Using PBEsol as implemented in VASP, we computed the mean nearest-neighbour distance, minimum optical phonon frequency and effective electron mass of 11 crystals that contain barium. The table below summarizes these values.

```
crystal    structure  mean nearest-neighbour distance (Å)  min. optical phonon at Γ (cm⁻¹)  electron mass (mₑ)
BaZnCl2F2       R-3m                               2.2996                           -167.7                0.66
BaCaTi2O6     P4/mmm                               2.0991                           -132.7                0.55
Ba3SeO2       I4/mmm                               2.7130                           -124.8                0.38
KBa2BrO6       Fm-3m                               2.0945                            -57.4                0.60
Ba2SrWO6         R-3                               2.1271                             36.1                0.80
BaSrHf2O6     P4/mmm                               2.2241                             37.7                0.46
BaSe2         I4/mmm                               2.7079                             49.4                0.72
Ba2SO           R-3m                               2.8873                             64.3                0.46
BaMg2Sb2       P-3m1                               3.0071                             69.8                0.32
BaCa2Sb2       P-3m1                               3.2115                             71.6                0.50
BaClF         P4/nmm                               2.8031                             80.8                0.54
```

- As a rule, though not without exceptions, a higher minimum optical phonon frequency goes along with a larger mean nearest-neighbour distance in this set.
- The trend does not hold for KBa2BrO6 and BaZnCl2F2. Although the minimum optical phonon frequency of KBa2BrO6, -57.4 cm⁻¹, is higher than that of BaZnCl2F2, -167.7 cm⁻¹, its mean nearest-neighbour distance is smaller, at 2.0945 Å against 2.2996 Å.
- BaSrHf2O6 and Ba3SeO2 likewise do not follow the pattern: with a minimum optical phonon frequency of 37.7 cm⁻¹, BaSrHf2O6 lies above Ba3SeO2 at -124.8 cm⁻¹, but the mean nearest-neighbour distance of BaSrHf2O6, 2.2241 Å, is smaller than the 2.7130 Å found for Ba3SeO2.
- The values of the mean nearest-neighbour distance span from 2.0945 Å, found for KBa2BrO6, to 3.2115 Å, found for BaCa2Sb2.

Imaginary phonon frequencies appear in the table as negative values. Where they occur, the structure cannot be regarded as stable in this form. Some of these crystals exist only on paper, and calculations of this kind cannot show whether all of them can be made.